## Crystals that contain hydrogen: band gap and density

In this exercise we work with 14 crystals that contain hydrogen, whose band gap and density were computed at the optB88-vdW level in CP2K.

| crystal | structure | band gap (eV) | density (g/cm³) |
|---|---|---|---|
| NaHF2 | R-3m | 6.838 | 2.1 |
| NaH | rock salt | 4.028 | 1.4 |
| KH | rock salt | 3.538 | 1.5 |
| RbH | rock salt | 2.978 | 2.7 |
| Li2PtH6 | Fm-3m | 2.944 | 4.8 |
| Rb2PtH4 | I4/mmm | 2.443 | 4.3 |
| Cs2PtH3F3 | Fmm2 | 2.339 | 5.1 |
| CsH | rock salt | 2.308 | 3.5 |
| CsRbH2 | P4/mmm | 2.134 | 3.1 |
| Cs3RbH4 | Pm-3m | 1.819 | 3.3 |
| LiCuH2 | P4/mmm | 0.000 | 4.0 |
| HfH2 | I4/mmm | 0.000 | 11.8 |
| YH2 | fluorite | 0.000 | 4.4 |
| LuH2 | fluorite | 0.000 | 9.5 |

- Of all entries, HfH2 shows the highest density (11.8 g/cm³), while NaH shows the lowest (1.4 g/cm³).
- Next, set density against band gap. On the whole, the crystals with a higher density are those with a smaller band gap.
- Against the tendency, Li2PtH6 combines a higher density than Cs3RbH4 (4.8 g/cm³ against 3.3 g/cm³) with a band gap that is larger (2.944 eV against 1.819 eV).
- Along NaH 1.4 g/cm³, KH 1.5 g/cm³, RbH 2.7 g/cm³, CsH 3.5 g/cm³, where one element moves down its group, the density goes up with each step.